## Elastic constant C11, volume per atom and shear modulus computed for crystals that contain iridium

Calculations with PET-OMat-S in UPET were carried out for 17 crystals that contain iridium, and the resulting elastic constant C11, volume per atom and shear modulus are tabulated below.

```
crystal              C11 (GPa)  volume per atom (Å³)  shear modulus (GPa)
KMnIrAs2 (I-4m2)         72.04                  21.6                   20
Y4MgScIr2 (R-3m)        109.83                  22.7                   23
LiGa2Ir (Heusler)       137.01                  14.2                   36
Cu7Ir (P4/mmm)          193.05                  12.2                   52
Cu3Ir (I4/mmm)          212.50                  12.6                   52
CoNiIrSi6 (I4mm)        218.33                  13.9                   46
IrAs3 (Im-3)            224.48                  19.9                   75
Li3Hf2Ir3B (R3m)        280.88                  13.9                   66
V2Cu3Ir3 (P-4m2)        288.25                  13.2                   81
YScIr4 (F-43m)          289.92                  17.5                   88
Ni2Cu2Ir (I4/mmm)       293.31                  12.1                   70
Al6Co2NiIr3 (P-3m1)     313.16                  12.9                   51
TiAgIr2 (P4/mmm)        315.84                  15.2                  104
Mn2Ni3Ir3 (P4mm)        318.49                  12.7                  122
Ti3Ir3Si2Ge (P-62m)     328.93                  15.0                   81
FeNiIr2 (P4/mmm)        379.04                  13.0                  124
NiIrRu (P3m1)           505.68                  13.2                  144
```

- The highest elastic constant C11 in the table is found for NiIrRu (505.68 GPa), the lowest for KMnIrAs2 (72.04 GPa).
- Crystals with a higher shear modulus tend to have a higher elastic constant C11 as well.
- IrAs3 does not follow this tendency. Compared with Al6Co2NiIr3, it has the higher shear modulus (75 GPa against 51 GPa), but the lower elastic constant C11 (224.48 GPa against 313.16 GPa).
- The 6 crystals that contain nickel have a mean elastic constant C11 of 338.00 GPa, the others one of 222.98 GPa.